## Comparison of Poisson's ratio, volume per atom and shear modulus across crystals that contain copper

Calculations with PBEsol in VASP were carried out for 9 crystals that contain copper, and the resulting Poisson's ratio, volume per atom and shear modulus are tabulated below.

```
crystal,Poisson's ratio,volume per atom (Å³),shear modulus (GPa)
Sc2CuAgS4 (I-42m),0.4352,21.63,10
Cu4Br3Cl (P-43m),0.4032,20.98,12
Zn2Cu3Pd (P-3m1),0.3982,12.61,33
CuPd2Sn (P4/mmm),0.3543,15.08,54
CuInS2 (P-4m2),0.3453,20.79,26
YScCu2 (Heusler),0.3295,18.36,33
TiTaCu (P4/nmm),0.3197,15.15,66
K2CuP (Cmcm),0.2948,25.42,12
LiAlCu2 (Heusler),0.2923,12.32,47
```

The volume per atom ranges from 12.32 Å³ for LiAlCu2 to 25.42 Å³ for K2CuP. Crystals with a larger volume per atom are generally found to have a lower shear modulus, although the trend is not followed in every case. The trend does not hold for TiTaCu and Zn2Cu3Pd: although TiTaCu has the larger volume per atom of the two (15.15 Å³ against 12.61 Å³), its shear modulus of 66 GPa is higher than the 33 GPa of Zn2Cu3Pd.